The table below lists the Poisson's ratio, Young's modulus and maximum zone-centre phonon frequency without LO shift of 9 crystals of three elements. All values were calculated with MACE-MPA-0 in MACE.

```
crystal                     Poisson's ratio  Young's modulus (GPa)  max. phonon at Γ, no LO shift (cm⁻¹)
Al2CuRu3 (P4/mmm)                      0.28                 273.04                                   297
FeCoPt (P3m1)                          0.32                 200.61                                   229
Ti3AlCo4 (Im-3m)                       0.34                 162.31                                   333
InNi2Cu (P4/mmm)                       0.31                 157.04                                   223
NiCu2Ag (P4/mmm)                       0.33                 128.11                                   220
LaScO3 (C2/m)                          0.31                 124.25                                   559
Al4CuPt (P4/mmm)                       0.33                 108.05                                   335
ZnSe3C (R-3c)                          0.37                  30.58                                   656
CsSnCl3 (cubic perovskite)             0.28                  28.65                                    74
```

In this table the Poisson's ratio and the Young's modulus show no clear relation to each other. A mean Young's modulus of 181.13 GPa is found for the 3 crystals that contain aluminium, against 111.54 GPa for all other crystals in the table.